### A table of minimum direct gap and ionisation energy for films with (010) faces

Below are the minimum direct gap and ionisation energy of 11 films with (010) faces. Each value comes from an r2SCAN calculation carried out in VASP. The calculations use crystal structures that had already been relaxed with another method, PBEsol.

| crystal | crystal structure | film | minimum direct gap (eV) | ionisation energy (eV) |
|---|---|---|---|---|
| PbF2(010) | Pnma | 5.8 Å | 4.890 | 6.386 |
| Zn2CdHgS4(010) | Cm | 7.9 Å | 2.217 | 6.247 |
| MgZn3O4(010) | Cm | 8.1 Å | 2.181 | 6.083 |
| Cd3Se2S(010) | Imm2 | 12.7 Å | 1.714 | 6.076 |
| AlAgSeS(010) | Cc | 8.2 Å | 2.353 | 5.982 |
| InAlN2(010) | Pna2_1 | 6.6 Å | 1.675 | 5.732 |
| AlGa3As2P2(010) | Cm | 5.9 Å | 0.699 | 5.489 |
| Ga2AsP(010) | Cm | 17.6 Å | 1.697 | 5.270 |
| Al2GaInSb4(010) | Cm | 8.8 Å | 1.266 | 4.932 |
| Sc2GeTe3Se(010) | Imm2 | 8.7 Å | 0.742 | 4.514 |
| InBr(010) | Cmcm | 12.1 Å | 1.667 | 4.371 |

The highest ionisation energy belongs to PbF2(010) (6.386 eV) and the lowest to InBr(010) (4.371 eV). Crystals with a larger minimum direct gap tend to have a higher ionisation energy as well. InBr(010) and AlGa3As2P2(010) provide a counterexample. The minimum direct gap of InBr(010) is larger (1.667 eV against 0.699 eV), but the ionisation energy of InBr(010) is lower (4.371 eV against 5.489 eV). The comparison of AlAgSeS(010) and MgZn3O4(010) gives one more exception, because AlAgSeS(010) has the larger minimum direct gap (2.353 eV against 2.181 eV) and still an ionisation energy that is lower, namely 5.982 eV for AlAgSeS(010) compared with 6.083 eV for MgZn3O4(010). Although the minimum direct gap of InAlN2(010) (1.675 eV) is close to that of InBr(010) (1.667 eV), their ionisation energies differ clearly: 5.732 eV against 4.371 eV.